### Crystals that contain chlorine: band gaps

The band gaps of 13 crystals that contain chlorine were calculated with PBEsol+D3(BJ) in GPAW 26.7.0, and the results are collected in the following table. Prior to these calculations, all structures were relaxed with r2SCAN+D3(BJ). The mean atomic mass is not a result of the calculations but follows directly from the chemical formula.

| crystal | structure | band gap (eV) | mean atomic mass (u) |
|---|---|---|---|
| BiCl | C2/m | 0.4 | 122.22 |
| SiGeAs2Cl2 | Pmm2 | 0.0 | 53.58 |
| CdCl2 | R-3m | 3.4 | 61.10 |
| Hg3BiSbS2Cl8 | Cm | 2.8 | 85.35 |
| SiGeBi2Cl2 | Pmm2 | 0.0 | 98.26 |
| GaCuCl4 | P2/m | 0.6 | 45.84 |
| Sn2AsPCl2 | Pm | 1.5 | 69.04 |
| SiPCl | Cc | 0.7 | 31.50 |
| Hg3Sb2S2Cl8 | C2/m | 2.7 | 79.53 |
| CuH4Cl2O2 | Pmna | 0.6 | 18.94 |
| SrPbCl4 | P4/nmm | 3.2 | 72.77 |
| CaMg2Cl6 | C2/m | 4.9 | 33.49 |
| Bi2S2ICl | Pmn2_1 | 1.7 | 107.40 |

A comparison of the band gap and mean atomic mass columns reveals no consistent trend. Separating the 3 crystals that contain silicon from the others gives mean band gaps of 0.2 eV and 2.2 eV, respectively.

Calculations such as these cannot establish that every crystal listed can be made. Some of them exist only on paper.